### Density and volume per atom for crystals of two elements

This page gathers density and volume per atom for 9 crystals of two elements. None of these numbers are measured. They come from PW91 calculations run in VASP. The mean atomic mass in the table is not a calculated result. It follows directly from the formula.

```
crystal   structure  density (g/cm³)  mean atomic mass (u)  volume per atom (Å³)
Ag2O          Pn-3m            6.941                 77.25                  18.5
KBr       rock salt            2.625                 59.50                  37.6
VS2       CdI2 type            3.388                 38.35                  18.8
TiSi2          Fddd            4.044                 34.68                  14.2
ScGa3    Cu3Au type            6.004                 63.53                  17.6
ScS       rock salt            3.592                 38.51                  17.8
LiPd        WC type            6.675                 56.68                  14.1
AlCl      rock salt            1.845                 31.22                  28.1
TiC         WC type            4.590                 29.94                  10.8
```

On the whole, a larger volume per atom goes with a lower density in this table. Expect some exceptions. Not every pair follows this. For Ag2O the volume per atom is 18.5 Å³ and the density is 6.941 g/cm³. For TiSi2 they are 14.2 Å³ and 4.044 g/cm³. So the larger volume per atom here comes with the higher density. Although the atoms of Ag2O take up more room than those of TiSi2, Ag2O is the denser of the two. Its mean atomic mass of 77.25 u, against 34.68 u for TiSi2, more than makes up for the larger volume per atom. Compare TiSi2 and LiPd. Their volume per atom is close (14.2 Å³ versus 14.1 Å³), while their density is not (4.044 g/cm³ versus 6.675 g/cm³).